The table below lists the lattice parameter a, elastic constant C44 and maximum zone-centre phonon frequency without LO shift of 10 crystals of space group Fm-3m, calculated with rigid-ion Morse in LAMMPS.

| crystal | a (Å) | C44 (GPa) | max. phonon at Γ, no LO shift (cm⁻¹) |
|---|---|---|---|
| Sr6ZrO8 | 10.205 | 34.1 | 681.7 |
| Sr6SnO8 | 10.174 | 35.3 | 613.6 |
| Ca6GeO8 | 9.418 | 57.0 | 682.2 |
| BaSrZr2O6 | 8.356 | 77.6 | 954.4 |
| BaCaZr2O6 | 8.324 | 73.9 | 977.1 |
| Sr2ZrSnO6 | 8.226 | 79.5 | 934.3 |
| Ba2ZrTiO6 | 8.185 | 105.0 | 856.4 |
| BaSrTi2O6 | 7.929 | 128.3 | 812.2 |
| SrMgTi2O6 | 7.743 | 119.9 | 916.5 |
| Ca2SiGeO6 | 7.388 | 176.0 | 999.9 |

There is a broad tendency for the lattice parameter a to move opposite to the elastic constant C44, so that a higher elastic constant C44 mostly comes with a smaller lattice parameter a. Among the crystals that break the pattern are BaSrZr2O6 and BaCaZr2O6, where a higher elastic constant C44 for BaSrZr2O6 (77.6 GPa against 73.9 GPa) goes with a larger lattice parameter a (8.356 Å against 8.324 Å). At 10.205 Å, the lattice parameter a of Sr6ZrO8 is the largest listed, whereas that of Ca2SiGeO6, at 7.388 Å, is the smallest.